Below, distance to the site's neighbours and density of states near the Fermi level for 14 point defects in crystals that contain cobalt. All of it was calculated in the unnamed plane-wave code at the PBE level.

| crystal | crystal structure | defect | mean distance to neighbours (Å) | DOS within 0.4 eV of the Fermi level (states/eV per atom) |
|---|---|---|---|---|
| Fe7Co4Ni3 | P4/mmm | 14.3% Mn | 2.596 | 0.942 |
| CoNi3Si8 | Cmmm | Ag-doped, cell of 24 atoms | 2.522 | 0.280 |
| CoBi3 | Pnma | 8.33% In | 2.812 | 0.658 |
| Fe5Co2 | Fmmm | 12.5% Zn | 2.488 | 0.923 |
| FeCo | C2/m | 25% Ni | 2.478 | 0.918 |
| Fe2CoNi3Pt2 | C2/m | 12.5% Zn | 2.646 | 0.871 |
| La2FeCoSi2 | P-4m2 | Ge-doped, cell of 24 atoms | 2.412 | 0.677 |
| Co3Ni2Si10 | C2/m | 3.33% Al | 2.396 | 0.239 |
| Co4NiSi10 | C2/m | Ir-doped, cell of 30 atoms | 2.446 | 0.296 |
| FeCo3B2 | Fmm2 | Cu-doped, cell of 36 atoms | 2.491 | 0.893 |
| CoPtSi4 | R-3m | 14.3% Ga | 2.561 | 0.234 |
| MnFe6Co | P4/mmm | Cu-doped, cell of 32 atoms | 2.489 | 0.969 |
| Mn3Co3Pt2 | P4mm | 12.5% Au | 2.659 | 1.057 |
| Ti3Co2NiSi3 | Amm2 | Hf-doped, cell of 36 atoms | 2.866 | 0.755 |

Looking at distance to the site's neighbours, the range runs from 2.396 Å for Co3Ni2Si10 with 3.33% Al up to 2.866 Å for Hf-doped Ti3Co2NiSi3. Knowing the density of states near the Fermi level here tells you little about the distance to the site's neighbours.